## A table of maximum zone-centre phonon frequency without LO shift, minimum optical phonon frequency, density of states near the Fermi level and mean nearest-neighbour distance for crystals of space group Pm-3n

What follows is a table of 6 crystals of space group Pm-3n with their maximum zone-centre phonon frequency without LO shift, minimum optical phonon frequency, density of states near the Fermi level and mean nearest-neighbour distance, each value calculated with PBE in the unnamed code.

\begin{tabular}{lrrrr}
\hline
crystal & max. phonon at Γ, no LO shift (cm⁻¹) & min. optical phonon at Γ (cm⁻¹) & DOS within 0.2 eV of the Fermi level (states/eV per atom) & mean nearest-neighbour distance (Å) \\
\hline
V3Ir & 324.92 & 132.60 & 0.658 & 2.46 \\
Ti3Ir & 317.89 & 99.50 & 1.393 & 2.58 \\
Nb3Ir & 287.42 & 107.19 & 0.669 & 2.66 \\
Nb3Au & 215.33 & 77.15 & 1.491 & 2.70 \\
Ta3Au & 208.51 & 71.80 & 1.482 & 2.70 \\
V3Au & 226.43 & 81.85 & 1.809 & 2.51 \\
\hline
\end{tabular}

The mean nearest-neighbour distance and the maximum zone-centre phonon frequency without LO shift broadly run against each other here, so that a larger mean nearest-neighbour distance usually comes with a lower maximum zone-centre phonon frequency without LO shift. An example that does not follow the pattern is Ti3Ir, whose mean nearest-neighbour distance of 2.58 Å exceeds the 2.51 Å of V3Au, while the maximum zone-centre phonon frequency without LO shift of Ti3Ir (317.89 cm⁻¹) is higher than that of V3Au (226.43 cm⁻¹).